Crystals of space group R-3m compared by maximum zone-centre phonon frequency without LO shift, mean nearest-neighbour distance, density and formation energy

Using the unnamed code with r2SCAN, we calculated the maximum zone-centre phonon frequency without LO shift, mean nearest-neighbour distance, density and formation energy of 14 crystals of space group R-3m. Here are the numbers.

\begin{tabular}{lrrrr}
\hline
crystal & max. phonon at Γ, no LO shift (cm⁻¹) & mean nearest-neighbour distance (Å) & density (g/cm³) & formation energy (eV/atom) \\
\hline
ThB2C & 1314.26 & 1.780 & 8.890 & -0.6223 \\
HfSi5N8 & 958.10 & 1.840 & 5.578 & -1.0156 \\
Ca3Ta2O8 & 922.99 & 1.946 & 5.391 & -3.1806 \\
CuPdO2 & 599.80 & 1.959 & 7.586 & -0.5348 \\
ScAlN2 & 702.16 & 2.114 & 4.228 & -1.7346 \\
Sc2AlIn2N5 & 682.82 & 2.223 & 6.147 & -1.0509 \\
CoNiSe2 & 329.69 & 2.277 & 6.336 & -0.0384 \\
Mg2Ni3B & 419.98 & 2.315 & 5.667 & -0.1892 \\
ZrTaSi2 & 373.23 & 2.606 & 7.493 & -0.4198 \\
Re2W3 & 184.64 & 2.692 & 19.842 & 0.0528 \\
TiCu & 249.67 & 2.701 & 6.504 & 0.1492 \\
NbW4 & 254.83 & 2.750 & 16.933 & -0.0544 \\
ScInTe2 & 236.46 & 3.059 & 5.586 & -1.0056 \\
Pb8Te4SeS3 & 161.46 & 3.086 & 7.869 & -0.5793 \\
\hline
\end{tabular}

On the whole, the maximum zone-centre phonon frequency without LO shift goes down as the mean nearest-neighbour distance goes up: where the mean nearest-neighbour distance is larger, the maximum zone-centre phonon frequency without LO shift is mostly lower. For NbW4 against Re2W3 it works the other way: the larger mean nearest-neighbour distance belongs to NbW4 (2.750 Å against 2.692 Å), but the maximum zone-centre phonon frequency without LO shift of NbW4 is higher (254.83 cm⁻¹ against 184.64 cm⁻¹).